Crystals of space group R-3m compared by formation energy, volume per atom and density

The table lists formation energy, volume per atom and density for 8 crystals of space group R-3m. All values were calculated with MACE-MPA-0 in MACE.

```
crystal     formation energy (eV/atom)  volume per atom (Å³)  density (g/cm³)
MgCd3                           −0.033                22.741             6.60
Fe4Pt                           −0.060                12.890            10.78
Al3Cu                           −0.062                15.088             3.98
ThP2C                           −0.169                16.696             7.61
Ti2Nb2MoC5                      −0.541                10.730             6.77
HfNbC2                          −0.816                11.910            10.30
Zr2Hf2TiN5                      −1.770                11.518             9.48
LiTiO2                          −2.739                 9.376             3.84
```

Volume per atom spans from 9.376 Å³ for LiTiO2 to 22.741 Å³ for MgCd3. So MgCd3 has the largest volume per atom and LiTiO2 the smallest volume per atom. Formation energy and volume per atom tend to move together. Where the formation energy is higher, the volume per atom is mostly larger. Not every crystal fits. Fe4Pt has a higher formation energy than ThP2C (−0.060 eV/atom against −0.169 eV/atom), but a smaller volume per atom (12.890 Å³ against 16.696 Å³).